### Mean nearest-neighbour distance and net spin moment per atom of crystals that contain fluorine

This table covers 11 crystals that contain fluorine. The columns give mean nearest-neighbour distance and net spin moment per atom, calculated with PBEsol using Quantum ESPRESSO.

```
crystal     structure  mean nearest-neighbour distance (Å)  net moment per atom (μB)
MnAlF5           Immm                                1.828                      0.71
Li2MnF5          C2/c                                1.875                      0.50
LiMnF3          P2_13                                1.961                      1.00
CrF2           P2_1/c                                1.963                      1.33
VF2            rutile                                2.051                      1.00
NaCoF3           Cmcm                                2.077                      0.60
K2MnAgF6        Fm-3m                                2.187                      0.40
CsRbMnHgF6     P4/nmm                                2.197                      0.30
Cs2CoCuF6       Fm-3m                                2.216                      0.28
Rb2KFeF6        Fm-3m                                2.234                      0.50
K3MoF6          Fm-3m                                2.306                      0.30
```

Crystals with a larger net spin moment per atom mostly have a smaller mean nearest-neighbour distance. One exception involves CrF2 and MnAlF5. Of the two, CrF2 has the larger net spin moment per atom, 1.33 μB to 0.71 μB. Its mean nearest-neighbour distance, at 1.963 Å, is larger than the 1.828 Å of MnAlF5.